Below are the Fermi velocity and density of states near the Fermi level for 18 crystals of space group I-4m2, calculated with PBE as implemented in CP2K. The structures used here were not relaxed with the same method. They had been relaxed with PBEsol first. Unlike the other columns, the mean atomic mass needs no calculation. The formula gives it.

```
crystal   mean Fermi velocity (×10⁵ m/s)  mean atomic mass (u)  DOS within 0.2 eV of the Fermi level (states/eV per atom)
AlCuAg2                           10.170                 76.57                                                        0.3
SiGe                              13.404                 50.36                                                        0.4
TiAl2Ir                            4.466                 73.51                                                        0.5
GePb                              12.238                139.91                                                        0.5
InGe                              10.410                 93.72                                                        0.5
NbAl2Ru                            3.788                 61.98                                                        0.5
NbGa2Ru                            3.908                 83.36                                                        0.5
TiAlAgRu                           3.470                 70.95                                                        0.7
TiNbAl2                            3.294                 48.68                                                        0.7
TiGa2Ag                            4.222                 73.80                                                        0.7
NbRuGe2                            4.047                 84.81                                                        0.7
TiAl2Ag                            3.846                 52.43                                                        0.8
TiCu2Ag                            2.762                 70.71                                                        0.8
NbAl2Ni                            2.938                 51.39                                                        0.8
TaAlAgRu                           3.333                104.22                                                        0.9
Ti2NiSi                            2.163                 45.63                                                        0.9
NbAlAgRu                           3.307                 82.21                                                        1.0
CoNiCuRu                           2.091                 70.56                                                        1.4
```

Start with the extremes. SiGe has the highest Fermi velocity in the table, at 13.404 ×10⁵ m/s. CoNiCuRu has the lowest, at 2.091 ×10⁵ m/s. A rough rule holds in this set. A higher density of states near the Fermi level tends to come with a lower Fermi velocity. Treat it as a tendency only. Not every pair follows the trend. For TiGa2Ag the density of states near the Fermi level is 0.7 states/eV per atom and the Fermi velocity is 4.222 ×10⁵ m/s. For NbAl2Ru they are 0.5 states/eV per atom and 3.788 ×10⁵ m/s. So TiGa2Ag has the higher density of states near the Fermi level, but its Fermi velocity is higher. Split the table in two. The 4 crystals that contain germanium have a mean Fermi velocity of 10.025 ×10⁵ m/s. The others have a mean of 3.840 ×10⁵ m/s.